### Calculated maximum shift of a host atom, outward shift of the neighbours and gap between filled and empty levels of point defects in crystals that contain sulfur

Below, the maximum shift of a host atom, outward shift of the neighbours and gap between filled and empty levels are listed for 6 point defects in crystals that contain sulfur. These values were obtained from calculations with PBEsol in VASP.

| crystal | crystal structure | defect | max. shift of a host atom (Å) | mean outward shift of neighbours (Å) | gap between filled and empty levels (eV) |
|---|---|---|---|---|---|
| AgBiS2 | R-3m | Bi vacancy, cell of 27 atoms | 0.292 | 0.24 | 0.00 |
| Mg4Se3S | Pm | Mg vacancy (site 4 of 4), cell of 31 atoms | 0.204 | -0.17 | 0.00 |
| GePbS3 | – | Pb vacancy, sheet, cell of 19 atoms | 0.995 | -0.03 | 0.86 |
| Sb2S3 | – | Sb-on-S antisite (3-fold site), sheet, cell of 30 atoms | 0.142 | -0.03 | 0.00 |
| MgS | P6_3mc | Mg vacancy (site 1 of 2), cell of 31 atoms | 0.335 | 0.19 | 0.29 |
| CrCuS2 | R3m | S-on-Cu antisite, +3% biaxial strain in the (0001) plane, cell of 28 atoms | 0.479 | 0.09 | 0.20 |

A tendency can be seen for the maximum shift of a host atom to be larger where the gap between filled and empty levels is larger. This does not hold for the Mg vacancy in MgS and the S-on-Cu antisite in CrCuS2. The gap between filled and empty levels of the Mg vacancy in MgS is larger (0.29 eV against 0.20 eV), but its maximum shift of a host atom is smaller, at 0.335 Å against 0.479 Å.